Summary of volume per atom and lattice parameter b across crystals of space group C2/m that contain platinum

Calculated volume per atom and lattice parameter b for 9 crystals of space group C2/m that contain platinum are tabulated here. Method: MEAM, program: LAMMPS.

```
crystal,volume per atom (Å³),b (Å)
CoPt,13.494,2.6858
Cu3Pt,12.774,2.6371
CuPt,13.601,3.8093
Ni5Pt,11.738,2.5388
Cu6Pt,12.360,2.6143
Ni4Pt3,12.825,2.6491
NiPt,13.028,2.6672
Ni6Pt,11.595,2.5341
Cu5Pt,12.459,2.6227
```

The lattice parameter b is largest for CuPt and smallest for Ni6Pt, at 3.8093 Å and 2.5341 Å. Every crystal holds the same rank in lattice parameter b as in volume per atom.